A look at effective hole mass and band gap in crystals of space group P6_3mc

None of the numbers below were measured. The effective hole mass and band gap of these 6 crystals of space group P6_3mc were calculated with r2SCAN in Quantum ESPRESSO 7.5. The structures themselves were not relaxed in these calculations. That step had been done earlier with PBEsol. Unlike the other properties, the mean atomic mass needs no calculation beyond simple arithmetic, since it comes straight from the formula.

| crystal | hole mass (mₑ) | band gap (eV) | mean atomic mass (u) |
|---|---|---|---|
| MgS | 0.795 | 4.090 | 28.18 |
| ZnS | 0.436 | 2.770 | 48.72 |
| TiSiC2 | 0.822 | 1.277 | 24.99 |
| HfSiC2 | 0.409 | 1.225 | 57.65 |
| TaAlC2 | 0.699 | 0.753 | 57.99 |
| NbAlC2 | 0.561 | 0.437 | 35.98 |

TiSiC2 has the largest effective hole mass in the table, at 0.822 mₑ, and HfSiC2 the smallest, at 0.409 mₑ. Crystals with a larger effective hole mass tend to have a lower mean atomic mass, though not in every case. TaAlC2 and ZnS go against this trend. TaAlC2 has the larger effective hole mass (0.699 mₑ against 0.436 mₑ), yet its mean atomic mass is higher, at 57.99 u against 48.72 u.